This table holds 8 crystals of four elements. The elastic constant C44, elastic constant C12, band gap and transverse speed of sound shown for each were calculated with PBEsol in the unnamed code.

| crystal | structure | C44 (GPa) | C12 (GPa) | band gap (eV) | transverse speed of sound (km/s) |
|---|---|---|---|---|---|
| GaAgSiSe4 | I-4 | 26.0 | 19.11 | 1.6 | 1.875 |
| Nb3SnPb2O9 | P-3m1 | 80.9 | 151.91 | 0.0 | 2.112 |
| Al4SbAs2P | R3m | 32.4 | 43.25 | 0.4 | 3.219 |
| Zr3Al3Cu2Rh | P-62m | 96.1 | 87.11 | 0.0 | 3.224 |
| HfTa3CN3 | Pm-3m | 122.0 | 147.47 | 0.0 | 3.398 |
| Al4SbAsP2 | R3m | 33.3 | 45.48 | 0.2 | 3.421 |
| BaSrHf2O6 | Fm-3m | 87.0 | 78.79 | 3.6 | 3.620 |
| HfTi2NbN4 | P-6m2 | 114.6 | 167.59 | 0.0 | 4.322 |

I see a tendency for elastic constant C12 and band gap to move in opposite directions, with some exceptions. There are exceptions, such as BaSrHf2O6 and Al4SbAs2P: BaSrHf2O6 has the higher elastic constant C12 (78.79 GPa against 43.25 GPa), yet its band gap is larger (3.6 eV against 0.4 eV).

Measured band gaps are usually larger than those calculated with PBEsol. These results do not show that every crystal here can be made, and a few exist only on paper.